Calculated values: degree of spin polarisation near the Fermi level, maximum atomic spin moment and density of states near the Fermi level of crystals that contain chromium

Below are 13 crystals that contain chromium with their degree of spin polarisation near the Fermi level, maximum atomic spin moment and density of states near the Fermi level. The values come from calculations with AM05, run in VASP 6.6.1. The crystal structures used here were relaxed beforehand with PBE. The mean atomic mass comes from the chemical formula, not from the calculations.

| crystal | structure | degree of spin polarisation (%) | max. spin moment of an atom (μB) | mean atomic mass (u) | DOS within 0.2 eV of the Fermi level (states/eV per atom) |
|---|---|---|---|---|---|
| MnCrO2 | I4_1/amd | 4 | 4.15 | 34.7 | 0.33 |
| ZrTi3CrN5 | I4mm | 10 | 2.43 | 35.7 | 0.39 |
| ZrTiCrN3 | I4mm | 2 | 2.47 | 38.9 | 0.40 |
| MnCrP2 | P-3m1 | 5 | 1.52 | 42.2 | 0.63 |
| CrMoN2 | R-3m | 41 | 2.60 | 44.0 | 0.66 |
| ZrNbCrN3 | I4mm | 2 | 2.50 | 46.4 | 0.38 |
| Cr2AuRuO4 | C2/m | 14 | 2.76 | 58.3 | 0.79 |
| ZrHfCrN3 | I4mm | 4 | 2.69 | 60.6 | 0.34 |
| CrFeAs | P-62m | 31 | 2.35 | 60.9 | 1.12 |
| CrCoAs | P-62m | 19 | 2.50 | 62.0 | 1.08 |
| CrCuAs | P-62m | 35 | 3.50 | 63.5 | 0.50 |
| MnCrAs2 | P-3m1 | 8 | 2.78 | 64.2 | 0.68 |
| MnCrSb2 | P-3m1 | 7 | 3.03 | 87.6 | 0.62 |

The density of states near the Fermi level ranges from 0.33 states/eV per atom for MnCrO2 to 1.12 states/eV per atom for CrFeAs. Crystals with a higher degree of spin polarisation near the Fermi level mostly have a higher density of states near the Fermi level too. Not every pair fits. For CrCuAs the degree of spin polarisation near the Fermi level is 35 %, for MnCrAs2 it is 8 %, so CrCuAs has the higher degree of spin polarisation near the Fermi level. Its density of states near the Fermi level, 0.50 states/eV per atom, is still lower than that of MnCrAs2, 0.68 states/eV per atom.